### A comparison of lattice parameter a and formation energy in crystals with the wurtzite structure

Calculations with PET-MAD-S 1.6+D3(BJ) in UPET provided the lattice parameter a and formation energy of 15 crystals with the wurtzite structure, which are presented in the following table. The mean atomic mass given in the table is not a calculated quantity. It follows directly from the chemical formula.

```
crystal  a (Å)  formation energy (eV/atom)  mean atomic mass (u)
AlSb     4.341                     −0.2161                 74.37
CdSe     4.314                     −0.7401                 95.69
GaSb     4.299                     −0.2036                 95.74
InAs     4.281                     −0.3615                 94.87
MgSe     4.202                     −1.4719                 51.64
LiBr     4.102                     −1.8927                 43.42
AlAs     3.989                     −0.5890                 50.95
ZnSe     3.976                     −0.8519                 72.18
GaAs     3.974                     −0.4311                 72.32
CuBr     3.957                     −0.4258                 71.72
AlP      3.851                     −0.7115                 28.98
GaP      3.820                     −0.5121                 50.35
ZnS      3.788                     −1.0569                 48.72
CuCl     3.734                     −0.5484                 49.50
SiC      3.068                     −0.3540                 20.05
```

In the majority of cases, the crystals of larger lattice parameter a are also those of higher mean atomic mass. An exception is LiBr. Its lattice parameter a (4.102 Å) is larger than that of CuBr (3.957 Å), yet its mean atomic mass, 43.42 u, is lower than the 71.72 u of CuBr. AlSb shows the largest lattice parameter a in the set, 4.341 Å, while the smallest lattice parameter a, 3.068 Å, is found for SiC.